Data set: maximum atomic spin moment and degree of spin polarisation near the Fermi level of crystals of two elements

What follows is a table of maximum atomic spin moment and degree of spin polarisation near the Fermi level for 12 crystals of two elements, computed with SIESTA at the LDA level. The crystal structures used here had already been relaxed with PBE before these calculations were run. No calculation is needed for the mean atomic mass, which is obtained from the composition given by the formula.

```
crystal  structure  max. spin moment of an atom (μB)  degree of spin polarisation (%)  mean atomic mass (u)
Fe4Pd3        R-3m                               2.9                               71                    78
Co2B        I4/mcm                               0.9                               50                    43
FeNi          C2/m                               2.6                               62                    57
Fe7Co         Cmmm                               2.5                               17                    56
MnB2        P6/mmm                               1.7                                1                    26
Co2Ru         C2/m                               1.1                               11                    73
CoAg         P-3m1                               1.7                               52                    83
Ni3Pt         C2/m                               0.7                               70                    93
NiPd         P-3m1                               0.8                               76                    83
Fe2Ni    CdI2 type                               2.5                               51                    57
FeGe        P6/mmm                               1.4                               55                    64
Ni5Pt         Pmmm                               0.7                               75                    81
```

As a rule, though not without exceptions, the crystals whose mean atomic mass is higher are also those whose degree of spin polarisation near the Fermi level is higher. Set against FeNi, Co2Ru breaks the pattern: with 73 u its mean atomic mass is higher than the 57 u of FeNi, but with 11 % its degree of spin polarisation near the Fermi level is lower than the 62 % of FeNi. Averaged over the 5 crystals that contain nickel, the degree of spin polarisation near the Fermi level is 67 %. For the remaining crystals the mean is 37 %.